This table covers 6 nitrogen vacancies. Its columns show the gap between filled and empty levels, defect formation energy and maximum shift of a host atom. Each value is the result of a calculation with rev-vdW-DF2, done in VASP.

```
crystal   crystal structure                                      defect  gap between filled and empty levels (eV)  defect formation energy (eV)  max. shift of a host atom (Å)
Al2GaBN4                 Pm  N vacancy (next to 4 Al), cell of 31 atoms                                       0.0                         5.542                            0.1
AgNO2                  Imm2                 N vacancy, cell of 31 atoms                                       0.1                         1.252                            1.0
BN                      R3m                 N vacancy, cell of 31 atoms                                       0.0                         5.139                            0.1
ReNCl4                   I4                 N vacancy, cell of 23 atoms                                       0.0                         0.118                            0.5
ScB7N8                   Cm   N vacancy (site 7 of 8), cell of 47 atoms                                       0.0                         7.997                            0.1
AlB3N4                   Pm   N vacancy (site 3 of 4), cell of 31 atoms                                       0.2                         4.556                            0.7
```

The gap between filled and empty levels and the maximum shift of a host atom tend to rise together. Where the gap between filled and empty levels is larger, the maximum shift of a host atom is usually larger too. The tendency does not hold for the N vacancy in AlB3N4 and the N vacancy in AgNO2. With 0.2 eV against 0.1 eV, the N vacancy in AlB3N4 has the larger gap between filled and empty levels, but with 0.7 Å against 1.0 Å, its maximum shift of a host atom is smaller.

These are neutral defects. The energies count atoms as coming from, or going to, the pure elements.